**Crystals of space group I4/mmm and their heat capacity at 300 K, mean nearest-neighbour distance and minimum optical phonon frequency**

For 18 crystals of space group I4/mmm, the heat capacity at 300 K, mean nearest-neighbour distance and minimum optical phonon frequency were calculated with PBEsol, using VASP. The results are given in the following table.

| crystal | isobaric heat capacity at 300 K (J/(K·mol of atoms)) | mean nearest-neighbour distance (Å) | min. optical phonon at Γ (cm⁻¹) |
|---|---|---|---|
| Sr2Bi | 25.3 | 3.402 | 46.73 |
| Sc2GaN3 | 20.1 | 2.153 | 55.59 |
| NiCuSn | 24.6 | 2.520 | 97.72 |
| LaRu2As2 | 24.6 | 2.591 | 98.05 |
| SrRu2P2 | 22.6 | 2.500 | 100.78 |
| SrRu2As2 | 24.0 | 2.594 | 103.41 |
| LuCu2Si2 | 22.9 | 2.453 | 118.66 |
| InPd3 | 25.0 | 2.772 | 137.97 |
| HfNi2Si2 | 22.3 | 2.365 | 139.53 |
| Ta2Mo | 24.6 | 2.755 | 140.39 |
| CaRu2As2 | 23.8 | 2.574 | 142.45 |
| Al3Ru2 | 22.2 | 2.538 | 145.93 |
| Zr2TaC3 | 18.9 | 2.253 | 162.98 |
| CaRu2P2 | 22.5 | 2.479 | 165.00 |
| YCo2B2 | 19.7 | 2.157 | 168.26 |
| NbAl3 | 22.1 | 2.703 | 174.42 |
| Zr2TiC3 | 18.8 | 2.216 | 184.96 |
| HfH2 | 9.8 | 2.028 | 1090.09 |

The minimum optical phonon frequency was highest for HfH2, at 1090.09 cm⁻¹, and lowest for Sr2Bi, at 46.73 cm⁻¹. The heat capacity at 300 K and the minimum optical phonon frequency tended to move in opposite directions: where the heat capacity at 300 K was higher, the minimum optical phonon frequency was usually lower. An exception to this tendency was Ta2Mo: its heat capacity at 300 K was higher than that of Sc2GaN3 (24.6 J/(K·mol of atoms) against 20.1 J/(K·mol of atoms)), yet its minimum optical phonon frequency was higher (140.39 cm⁻¹ against 55.59 cm⁻¹).